**Calculated maximum atomic spin moment and substitution energy for point defects in crystals that contain lanthanum**

For 9 point defects in crystals that contain lanthanum, maximum atomic spin moment and substitution energy were computed using PBEsol in GPAW, and the results are collected below.

| crystal | crystal structure | defect | max. spin moment of an atom (μB) | substitution energy (eV) |
|---|---|---|---|---|
| La2TaNbO8 | C2 | As-doped, cell of 24 atoms | 0.271 | 7.292 |
| LaYO3 | P3m1 | Pb-doped, cell of 30 atoms | 0.184 | 7.025 |
| LaCO | C2/m | As-doped, cell of 24 atoms | 0.131 | 1.910 |
| LaOs4As12 | Im-3 | Mo-doped, cell of 34 atoms | 1.202 | 1.390 |
| LaBiO3 | R3c | Ge-doped, cell of 30 atoms | 0.206 | 0.778 |
| LaAuPb | P6_3mc | Ce-doped, cell of 24 atoms | 0.777 | 0.696 |
| La2O3 | P-3m1 | Ce-doped, cell of 30 atoms | 0.777 | 0.677 |
| Li3LaMn2 | P6/mmm | Y-doped, cell of 36 atoms | 3.355 | 0.089 |
| LaFeBi2O6 | R3 | Ge-doped, cell of 30 atoms | 3.864 | 0.085 |

A higher substitution energy tends to come with a smaller maximum atomic spin moment in this set. As-doped La2TaNbO8 and As-doped LaCO go against this: As-doped La2TaNbO8 has the higher substitution energy (7.292 eV against 1.910 eV), yet its maximum atomic spin moment is larger, 0.271 μB against 0.131 μB.

All defects here are neutral, and energies refer to atoms exchanged with the pure elements.